# Table of crystals of space group P6/mmm with minimum direct gaps

For 7 crystals of space group P6/mmm I ran HSE06@PBE calculations in GPAW. The table gives the resulting minimum direct gaps. The structures were relaxed beforehand with PBEsol. The mean atomic mass is not computed. I derived it from the formula.

| crystal | mean atomic mass (u) | minimum direct gap (eV) |
|---|---|---|
| Li3N | 9 | 2.303 |
| Li3As | 24 | 1.811 |
| La2O3 | 65 | 3.468 |
| LaH2F | 40 | 3.304 |
| WO3 | 58 | 2.964 |
| Y2O3 | 45 | 3.966 |
| Li3P | 13 | 2.198 |

Crystals with a higher mean atomic mass mostly have a larger minimum direct gap too. Compare Li3As and Li3N. The mean atomic mass of Li3As is higher (24 u against 9 u), but its minimum direct gap, 1.811 eV, is smaller than that of Li3N, 2.303 eV.